This table covers 11 point defects in crystals that contain sulfur. Its columns hold the distance to the site's neighbours and change in volume per atom, which we obtain from PBE calculations in VASP.

| crystal | crystal structure | defect | mean distance to neighbours (Å) | change in volume (%) |
|---|---|---|---|---|
| ZnS | zinc blende | 6.25% N | 1.9784 | -3.2 |
| Co2CuS4 | spinel | 12.5% P | 2.2651 | -0.2 |
| InCuTeS | I2_12_12_1 | 12.5% Sn | 2.7983 | 0.8 |
| Zn5HgTeS5 | P3m1 | Cd-doped, cell of 36 atoms | 2.5586 | 1.5 |
| CdHgTeS | Pmm2 | Bi-doped, cell of 32 atoms | 2.8992 | 1.9 |
| Zn3Cd2S5 | R3m | 6.67% Sb | 2.6840 | 2.3 |
| CuAgS | Pnma | Zn-doped, cell of 24 atoms | 2.4477 | 2.6 |
| ZnCd2TeSeS | Pmm2 | Sb-doped, cell of 24 atoms | 2.7208 | 2.8 |
| AlGaCdS4 | P2 | Sb-doped, cell of 28 atoms | 2.7151 | 3.0 |
| ZnHg2SeS2 | P3m1 | 12.5% Br | 2.9922 | 3.6 |
| EuS | rock salt | 12.5% Sb | 3.0458 | 5.1 |

The distance to the site's neighbours and the change in volume per atom mostly go up together in this table. InCuTeS with 12.5% Sn and Zn-doped CuAgS break the tendency. The distance to the site's neighbours is larger for InCuTeS with 12.5% Sn (2.7983 Å, against 2.4477 Å), while the change in volume per atom is smaller for InCuTeS with 12.5% Sn (0.8 %, against 2.6 %). The distance to the site's neighbours is largest for EuS with 12.5% Sb and smallest for ZnS with 6.25% N: 3.0458 Å against 1.9784 Å.